Using UPET with PET-OMAD-S, I calculated the elastic constant C33 and mean nearest-neighbour distance of 7 crystals of space group P6_222, and these are the values.

```
crystal,C33 (GPa),mean nearest-neighbour distance (Å)
TaSi2,391.15,2.565
NbGe2,321.51,2.658
MoSn2,251.97,2.872
WSn2,259.29,2.885
CrSi2,383.86,2.454
MoSi2,364.07,2.551
WSi2,372.34,2.563
```

The mean nearest-neighbour distance ranges from 2.454 Å for CrSi2 to 2.885 Å for WSn2. As a tendency, the crystals whose elastic constant C33 is higher have a smaller mean nearest-neighbour distance.

This does not hold for TaSi2 and MoSi2. With 391.15 GPa against 364.07 GPa, TaSi2 has the higher elastic constant C33, yet its mean nearest-neighbour distance is larger: 2.565 Å against 2.551 Å. The series CrSi2 2.454 Å, MoSi2 2.551 Å, WSi2 2.563 Å changes a single element down its group, and the mean nearest-neighbour distance rises step by step.